# Minimum direct gaps of crystals that contain tin

Listed here are 8 crystals that contain tin together with their minimum direct gaps, which were obtained from SCAN calculations in GPAW. Structural relaxation had been carried out separately with LDA, prior to the calculations reported here. The mean atomic mass is not a calculated result but follows directly from the chemical formula.

| crystal | structure | minimum direct gap (eV) | mean atomic mass (u) |
|---|---|---|---|
| ScTaSn2O6 | P4/mmm | 1.922 | 55.93 |
| Li2SnBiAsS6 | P3 | 1.534 | 55.35 |
| Tl2SnBiAsS6 | P3 | 1.167 | 91.25 |
| Si2Ge3Sn | Imm2 | 0.722 | 65.46 |
| SnO2 | fluorite | 2.373 | 50.24 |
| ZrSnO3 | cubic perovskite | 2.078 | 51.59 |
| Zr2SnPbO6 | Pmm2 | 1.912 | 60.44 |
| RbKSn2O3 | R-3m | 1.158 | 58.57 |

At the upper end of the range of minimum direct gap lies SnO2 with 2.373 eV, and at the lower end Si2Ge3Sn with 0.722 eV. Crystals with a larger minimum direct gap tend to have a lower mean atomic mass. An exception is ScTaSn2O6: its minimum direct gap (1.922 eV) is larger than that of Li2SnBiAsS6 (1.534 eV), yet its mean atomic mass, 55.93 u, is higher than that of Li2SnBiAsS6 (55.35 u).